Calculated mean nearest-neighbour distance and net spin moment per atom of sheets that contain copper

The table lists the mean nearest-neighbour distance and net spin moment per atom of 7 sheets that contain copper, calculated with PBE in VASP 6.6.1.

| crystal | mean nearest-neighbour distance (Å) | net moment per atom (μB) |
|---|---|---|
| CdCuBr4 | 2.601 | 0.17 |
| Mg3CuCl8 | 2.462 | 0.08 |
| CoCuTeSe | 2.440 | 0.64 |
| Cu2ReBr6 | 2.395 | 0.33 |
| MnCu2Br6 | 2.373 | 0.33 |
| ZnCuPCl | 2.306 | 0.12 |
| CuF2 | 1.930 | 0.33 |

The net spin moment per atom varies without a discernible dependence on the mean nearest-neighbour distance. At the extremes of net spin moment per atom lie CoCuTeSe, with 0.64 μB, and Mg3CuCl8, with 0.08 μB.